In-plane Young's modulus and ionisation energy of sheets that contain nitrogen, calculated values

The table lists the in-plane Young's modulus and ionisation energy of 9 sheets that contain nitrogen, calculated with PBE in Quantum ESPRESSO.

| crystal | in-plane Young's modulus (N/m) | ionisation energy (eV) |
|---|---|---|
| GaN | 109.6 | 5.3 |
| AlN | 113.4 | 5.3 |
| HfNCl | 126.5 | 6.7 |
| HfBrN | 135.1 | 6.3 |
| Al3BN4 | 135.3 | 5.3 |
| HfIN | 147.6 | 5.1 |
| AlBN2 | 148.3 | 5.3 |
| AlB3N4 | 181.5 | 5.6 |
| BN | 275.3 | 5.8 |

- Of the crystals in the table, BN has the highest in-plane Young's modulus (275.3 N/m) and GaN the lowest in-plane Young's modulus (109.6 N/m).
- In this table, the ionisation energy and the in-plane Young's modulus vary largely independently of each other.
- Averaged over the 4 crystals that contain boron, the in-plane Young's modulus is 185.1 N/m, against 126.4 N/m for the other crystals.